Point defects in crystals that contain oxygen: maximum gap near the Fermi level and maximum atomic spin moment

For 6 point defects in crystals that contain oxygen, we calculated the maximum gap near the Fermi level and maximum atomic spin moment with r2SCAN+D3(BJ)-ATM in the unnamed code, and the results are collected in the table below. The crystal structures used here had previously been relaxed with HSE06.

```
crystal    crystal structure                      defect  max. gap near the Fermi level (eV)  max. spin moment of an atom (μB)
Li7TaO6                   R3  Zn-doped, cell of 28 atoms                                3.04                             0.110
ZrO2                  Pca2_1  Sb-doped, cell of 48 atoms                                2.09                             0.191
SnO2                    Pbcn  Cd-doped, cell of 24 atoms                                1.54                             0.291
BaLa2PdO5             P4/mbm   P-doped, cell of 36 atoms                                1.36                             0.307
SrZrO3                  Pnma                     4.17% P                                1.61                             0.486
Ba2LaNbO6               C2/m   P-doped, cell of 40 atoms                                1.46                             0.501
```

At 3.04 eV, the maximum gap near the Fermi level of Zn-doped Li7TaO6 is the largest in the table. That of P-doped BaLa2PdO5, 1.36 eV, is the smallest. There is a clear tendency for the maximum atomic spin moment to be smaller in crystals whose maximum gap near the Fermi level is larger. One departure from this trend involves SrZrO3 with 4.17% P and Cd-doped SnO2: although the maximum gap near the Fermi level of SrZrO3 with 4.17% P is larger (1.61 eV versus 1.54 eV), its maximum atomic spin moment, 0.486 μB, is larger than that of Cd-doped SnO2, 0.291 μB.